# Crystals with the zinc-blende structure: calculated formation energy and mean nearest-neighbour distance

The formation energy and mean nearest-neighbour distance of 10 crystals with the zinc-blende structure have been calculated with MACE-MPA-0, using MACE. The results are collected in the following table.

```
crystal  formation energy (eV/atom)  mean nearest-neighbour distance (Å)
RbBr                          −1.77                                 3.36
SrO                           −2.72                                 2.45
NiGe                           0.29                                 2.32
MnSi                           0.67                                 2.30
InN                            0.05                                 2.19
NbC                            0.01                                 2.09
TaN                           −0.86                                 2.02
WN                             0.10                                 1.98
TiN                           −1.44                                 1.97
SiC                           −0.28                                 1.90
```

In this set, the formation energy and the mean nearest-neighbour distance appear to be unrelated. For RbBr a mean nearest-neighbour distance of 3.36 Å was obtained, the largest in the set, and for SiC one of 1.90 Å, the smallest.